Minimum direct gaps of crystals of space group P-4m2

We calculated the minimum direct gaps of 14 crystals of space group P-4m2 with MS2, using GPAW 26.7.0. The results are given in the table. The structures used here had been relaxed with PBEsol. Mean atomic masses are taken from the formulas, not from the calculations.

<table>
<tr><th>crystal</th><th>minimum direct gap (eV)</th><th>mean atomic mass (u)</th></tr>
<tr><td>NaLiHgTe2</td><td>0.711</td><td>97</td></tr>
<tr><td>MgZnTe2</td><td>1.975</td><td>86</td></tr>
<tr><td>Cd2SeS</td><td>1.129</td><td>84</td></tr>
<tr><td>SiGe2Sn</td><td>0.516</td><td>73</td></tr>
<tr><td>GaAlAs2</td><td>1.557</td><td>62</td></tr>
<tr><td>Zn2SeS</td><td>2.009</td><td>60</td></tr>
<tr><td>HfSnO4</td><td>2.422</td><td>60</td></tr>
<tr><td>ZrHfO4</td><td>4.735</td><td>56</td></tr>
<tr><td>HfTiO4</td><td>2.891</td><td>48</td></tr>
<tr><td>Al2Ga3InP6</td><td>1.764</td><td>47</td></tr>
<tr><td>NbInO4</td><td>2.667</td><td>45</td></tr>
<tr><td>YNbO4</td><td>2.441</td><td>41</td></tr>
<tr><td>SnSiO4</td><td>2.105</td><td>35</td></tr>
<tr><td>GaAlN2</td><td>3.064</td><td>31</td></tr>
</table>

In general, a higher mean atomic mass goes with a smaller minimum direct gap, with some exceptions. An exception is ZrHfO4. Its mean atomic mass is higher than that of SnSiO4 (56 u against 35 u), but its minimum direct gap is larger: 4.735 eV against 2.105 eV.

Averaged over the 3 crystals that contain hafnium, the minimum direct gap is 3.349 eV. The other crystals average 1.813 eV. ZrHfO4 has the largest minimum direct gap, at 4.735 eV, and SiGe2Sn the smallest, at 0.516 eV.